Substitution energy, gap between filled and empty levels and maximum atomic spin moment across point defects in crystals that contain barium

This table holds substitution energy, gap between filled and empty levels and maximum atomic spin moment for 6 point defects in crystals that contain barium. The values come from PBEsol calculations in the unnamed plane-wave code.

```
crystal	crystal structure	defect	substitution energy (eV)	gap between filled and empty levels (eV)	max. spin moment of an atom (μB)
Ba2LaTaO6	R-3	N-doped, cell of 30 atoms	5.38	0.33	0.614
BaTiO3	Pmm2	N-doped, +0.8% biaxial strain in the (100) plane, cell of 40 atoms	5.16	0.28	0.510
BaMoO4	I4_1/a	Ti-doped, cell of 24 atoms	2.60	0.00	0.417
Ba3V2O8	R-3m	Hf-doped, cell of 26 atoms	2.02	0.15	0.333
Ba2LaRuO6	R-3	F-doped, cell of 30 atoms	-1.32	0.00	1.537
BaNi2As2O8	R-3	Al-doped, cell of 52 atoms	-4.62	0.00	1.512
```

Gap between filled and empty levels and substitution energy mostly rise together here. One exception: Hf-doped Ba3V2O8 has a larger gap between filled and empty levels than Ti-doped BaMoO4 (0.15 eV against 0.00 eV), while its substitution energy is lower (2.02 eV against 2.60 eV).